## Density of states near the Fermi level, defect formation energy and maximum shift of a host atom of lithium interstitials

Calculations with r2SCAN in the unnamed code give the density of states near the Fermi level, defect formation energy and maximum shift of a host atom of the 11 lithium interstitials listed in the table below.

```
crystal    crystal structure                                                                     defect  DOS within 0.4 eV of the Fermi level (states/eV per atom)  defect formation energy (eV)  max. shift of a host atom (Å)
Ba2ZrNbO6             P4/mmm                                          Li interstitial, cell of 31 atoms                                                      0.226                          1.66                           0.31
Si3GeC2               Cmc2_1                                          Li interstitial, cell of 25 atoms                                                      0.172                          1.52                           0.11
Ti3AlN4                 P3m1                                          Li interstitial, cell of 33 atoms                                                      0.454                          1.31                           0.20
Li                       fcc                                          Li interstitial, cell of 37 atoms                                                      0.437                          0.74                           1.20
Si5C3                   P3m1                                          Li interstitial, cell of 33 atoms                                                      0.124                          0.64                           0.45
NbPS                    Immm                                          Li interstitial, cell of 31 atoms                                                      0.441                          0.45                           0.21
FeTe2                   Pnnm                                          Li interstitial, cell of 25 atoms                                                      0.566                          0.41                           0.11
Ge7Pb                   Pmm2                                          Li interstitial, cell of 33 atoms                                                      0.130                          0.05                           0.09
NaLiGa8                 C2/m                                          Li interstitial, cell of 31 atoms                                                      0.181                         −0.17                           1.28
SrCu2O3                 Cmmm                                          Li interstitial, cell of 37 atoms                                                      0.303                         −1.31                           0.15
ZnCuS2                  P3m1  Li interstitial, +2% biaxial strain in the (0001) plane, cell of 37 atoms                                                      0.445                         −2.26                           0.12
```

Of all the crystals in the table, the Li interstitial in Ba2ZrNbO6 has the highest defect formation energy, 1.66 eV, and the Li interstitial in ZnCuS2 the lowest, −2.26 eV. For the crystals at hand, the defect formation energy does not follow the maximum shift of a host atom in any recognisable way.

The defects are neutral, and their energies are for atoms exchanged with the pure elements.